### Computed density of states near the Fermi level, mean nearest-neighbour distance and surface energy for selected films that contain cobalt

We calculated the density of states near the Fermi level, mean nearest-neighbour distance and surface energy for 6 films that contain cobalt with r2SCAN in the unnamed code. The results are given in the table.

| crystal | crystal structure | film | DOS within 0.2 eV of the Fermi level (states/eV per atom) | mean nearest-neighbour distance (Å) | surface energy (J/m²) |
|---|---|---|---|---|---|
| CoNiSiGe(001) | P2_1/m | 17.6 Å | 0.4 | 2.27 | 1.81 |
| CoSi2(111) | fluorite | 18.4 Å | 0.5 | 2.29 | 1.68 |
| CoNiSi4(10-10) | R-3m | 6.5 Å | 0.5 | 2.27 | 1.99 |
| CoNiAs2(11-20) | P-3m1 | 3.6 Å | 0.5 | 2.30 | 0.66 |
| Al2CoNi(001) | P2_1 | 18.3 Å | 0.7 | 2.37 | 2.70 |
| LaCoSi(100) | P4/nmm | 6.0 Å | 0.8 | 2.47 | 1.30 |

On the whole, the mean nearest-neighbour distance was larger where the density of states near the Fermi level was higher. Reading down the column, we found the highest density of states near the Fermi level for LaCoSi(100) (0.8 states/eV per atom) and the lowest density of states near the Fermi level for CoNiSiGe(001) (0.4 states/eV per atom).